### Results on ionisation energy and minimum direct gap for films with (11-20) faces that contain selenium

This report covers 7 films with (11-20) faces that contain selenium. Their ionisation energy and minimum direct gap were obtained from PW91 calculations carried out in GPAW 26.7.0 and are given in the following table. The geometries were not relaxed in the present calculations. They had been relaxed earlier with PBE.

```
crystal            crystal structure   film  ionisation energy (eV)  minimum direct gap (eV)
ZnCdSeS(11-20)                  P3m1  4.1 Å                    6.17                     2.65
Mg2SeS(11-20)                   P3m1  8.3 Å                    6.42                     3.10
MgZn3Se2S2(11-20)               P3m1  6.0 Å                    6.04                     2.41
ZrCdSeC(11-20)                  P3m1  8.0 Å                    4.66                     1.10
Ge2SnTe2Se(11-20)               P3m1  4.2 Å                    4.84                     0.98
Zn2TeSe(11-20)                   R3m  8.4 Å                    5.51                     1.65
MgZnSe2(11-20)                  P3m1  8.3 Å                    6.14                     2.35
```

The table shows a tendency for ionisation energy and minimum direct gap to increase together, though not without exceptions. This does not hold for Ge2SnTe2Se(11-20) and ZrCdSeC(11-20). The ionisation energy is 4.84 eV for Ge2SnTe2Se(11-20) and 4.66 eV for ZrCdSeC(11-20), while the minimum direct gap is 0.98 eV and 1.10 eV, so the minimum direct gap of Ge2SnTe2Se(11-20) is smaller. A distinction can be drawn between the 3 crystals that contain sulfur, with a mean ionisation energy of 6.21 eV, and the rest, with 5.29 eV.